This table covers 10 crystals of two elements. The columns give density of states near the Fermi level and Fermi velocity, calculated with PBE in VASP. The crystal structures were relaxed beforehand with r2SCAN, a different method. The mean atomic mass comes from the formula, not from the calculations.

```
crystal  structure  mean atomic mass (u)  DOS within 0.2 eV of the Fermi level (states/eV per atom)  mean Fermi velocity (×10⁵ m/s)
CsO2        I4/mmm                  55.0                                                        2.2                           0.910
AlRu3         Immm                  82.5                                                        0.9                           3.175
Nb3Al         Immm                  76.4                                                        1.0                           3.183
AuO2      fluorite                  76.3                                                        0.8                           3.293
LaAu          Cmcm                 167.9                                                        0.8                           4.278
NbPd3       I4/mmm                 103.0                                                        0.5                           4.493
CaMg3        Fm-3m                  28.2                                                        0.6                           6.408
CaAg3       I4/mmm                  90.9                                                        0.4                           8.831
CaAu3       I4/mmm                 157.7                                                        0.3                           9.150
TaC      rock salt                  96.5                                                        0.3                           9.534
```

The Fermi velocity is highest for TaC (9.534 ×10⁵ m/s) and lowest for CsO2 (0.910 ×10⁵ m/s). Sorted by density of states near the Fermi level, the crystals show a mostly falling Fermi velocity. A crystal with a higher density of states near the Fermi level usually has a lower Fermi velocity. Nb3Al and AlRu3 break the trend. The density of states near the Fermi level is higher for Nb3Al (1.0 states/eV per atom) than for AlRu3 (0.9 states/eV per atom). The Fermi velocity is higher for Nb3Al (3.183 ×10⁵ m/s) than for AlRu3 (3.175 ×10⁵ m/s). Split the table by whether the crystals contain calcium. The 3 that do have a mean Fermi velocity of 8.130 ×10⁵ m/s. The others have a mean of 4.124 ×10⁵ m/s.